Volume per atom and density calculated for elemental crystals

Using MACE 0.3.16 with MACE-MPA-0, we calculated the volume per atom and density of 8 elemental crystals. The table summarizes the values.

| crystal | structure | volume per atom (Å³) | density (g/cm³) |
|---|---|---|---|
| Al | bcc | 16.791 | 2.67 |
| Hg | P6/mmm | 30.070 | 11.08 |
| Nb | Pm-3n | 18.774 | 8.22 |
| Sr | fcc | 54.797 | 2.66 |
| K | bcc | 74.813 | 0.87 |
| Ta | bcc | 18.274 | 16.44 |
| Pb | bcc | 31.486 | 10.93 |
| Ca | bcc | 41.810 | 1.59 |

The volume per atom and the density mostly move in opposite directions. A crystal with a larger volume per atom usually has a lower density. One exception: Hg has a larger volume per atom than Al (30.070 Å³ against 16.791 Å³), while the density of Hg is higher (11.08 g/cm³ against 2.67 g/cm³).

Density equals mean atomic mass divided by volume per atom. For Hg, the volume per atom is larger than for Al, but the mean atomic mass is 201 u against 27 u. The heavier atoms explain why Hg is still the denser of the two. The volume per atom ranges from 16.791 Å³ for Al to 74.813 Å³ for K.